# Calculated density of states near the Fermi level and maximum zone-centre phonon frequency without LO shift for a set of crystals of space group F-43m

For 13 crystals of space group F-43m, the density of states near the Fermi level and maximum zone-centre phonon frequency without LO shift were computed with PBE in VASP. The table shows them.

\begin{tabular}{lrr}
\hline
crystal & DOS within 0.2 eV of the Fermi level (states/eV per atom) & max. phonon at Γ, no LO shift (cm⁻¹) \\
\hline
LiMgAuPd & 0.33 & 346 \\
AlNiWMo & 0.84 & 293 \\
TiAlWMo & 1.07 & 326 \\
Mg2InTl & 0.40 & 160 \\
TlO4F & 2.28 & 607 \\
LiMgHgPd & 0.36 & 326 \\
AlCd2Ag & 0.39 & 137 \\
Zn2AlAg & 0.38 & 182 \\
MnCoNiGe & 0.92 & 251 \\
MnGaFePt & 0.73 & 223 \\
CoRe2Si & 0.63 & 255 \\
TiCoPtMo & 1.22 & 227 \\
Ni2AgSn & 0.63 & 184 \\
\hline
\end{tabular}

Of the crystals in the table, TlO4F has the highest density of states near the Fermi level, 2.28 states/eV per atom, and LiMgAuPd the lowest density of states near the Fermi level, 0.33 states/eV per atom. In this table the maximum zone-centre phonon frequency without LO shift and the density of states near the Fermi level show no clear relation. Averaged over the 3 crystals that contain magnesium, the density of states near the Fermi level is 0.36 states/eV per atom, against 0.91 states/eV per atom for the rest.